**Films with (10-10) faces, band gap, mean nearest-neighbour distance and ionisation energy from calculation**

Table contents: band gap, mean nearest-neighbour distance and ionisation energy of 18 films with (10-10) faces, from PBE calculations performed with VASP 6.6.1.

\begin{tabular}{lrrrrr}
\hline
crystal & crystal structure & film & band gap (eV) & mean nearest-neighbour distance (Å) & ionisation energy (eV) \\
\hline
Sc2AlN3(10-10) & – & 8 Å, Sc at the surface & 0.765 & 2.01 & 3.90 \\
GaSb(10-10) & wurtzite & 15.2 Å & 0.383 & 2.67 & 4.44 \\
Pb4SeS3(10-10) & R-3m & 3.7 Å & 1.004 & 2.68 & 4.57 \\
Al4InN5(10-10) & – & 14 Å, In at the surface & 0.708 & 1.91 & 4.66 \\
AlSb(10-10) & wurtzite & 15.2 Å & 0.977 & 2.67 & 4.81 \\
InP(10-10) & wurtzite & 10.9 Å & 0.971 & 2.54 & 5.16 \\
AlAs(10-10) & wurtzite & 14.0 Å & 1.484 & 2.45 & 5.32 \\
CdTe(10-10) & wurtzite & 4.0 Å & 1.696 & 2.80 & 5.37 \\
MgO(10-10) & wurtzite & 8.6 Å & 2.777 & 1.93 & 5.42 \\
Cd3Te2Se(10-10) & – & 12 Å, Se at the surface & 1.081 & 2.74 & 5.53 \\
Mg4PBr5(10-10) & P-62m & 20.4 Å & 2.041 & 2.56 & 5.53 \\
AlInO3(10-10) & P6\_3/mmc & 11.4 Å & 1.194 & 1.93 & 5.56 \\
ZnSe(10-10) & wurtzite & 14.0 Å & 1.538 & 2.44 & 5.69 \\
CdSe(10-10) & wurtzite & 11.4 Å & 1.136 & 2.63 & 5.71 \\
BN(10-10) & wurtzite & 6.6 Å & 4.476 & 1.42 & 5.74 \\
Li3Al2GaO6(10-10) & P31m & 4.6 Å & 2.235 & 1.77 & 6.01 \\
GaInS3(10-10) & R32 & 5.6 Å & 1.941 & 2.31 & 6.36 \\
LiCl(10-10) & – & 14 Å, Cl at the surface & 5.788 & 2.33 & 7.49 \\
\hline
\end{tabular}

Crystals with a larger band gap tend to have a higher ionisation energy. For MgO(10-10) and CdSe(10-10) the trend does not hold: MgO(10-10) has the larger band gap (2.777 eV, 1.136 eV for CdSe(10-10)), and its ionisation energy of 5.42 eV is lower than the 5.71 eV of CdSe(10-10). The 3 crystals that contain nitrogen have a mean ionisation energy of 4.77 eV, against 5.53 eV for the remainder.